# Crystals of the Cu3Au type that contain silver compared by Poisson's ratio and bulk modulus

The table lists Poisson's ratio and bulk modulus for 11 crystals of the Cu3Au type that contain silver, calculated at the PBEsol level with VASP 6.6.1.

```
crystal  Poisson's ratio  bulk modulus (GPa)
Ti3Ag             0.4253                 126
SrAg3             0.4102                  53
Ag3Pd             0.3675                 137
ZnAg3             0.3673                 116
Fe3Ag             0.3454                 180
MgAg3             0.3439                  95
LiAg3             0.3422                  86
AgRh3             0.3199                 236
Li3Ag             0.3041                  28
Co3Ag             0.3008                 189
K3Ag              0.2564                   6
```

Bulk modulus and Poisson's ratio show no clear relation in this table. Extremes of Poisson's ratio: Ti3Ag at 0.4253 and K3Ag at 0.2564.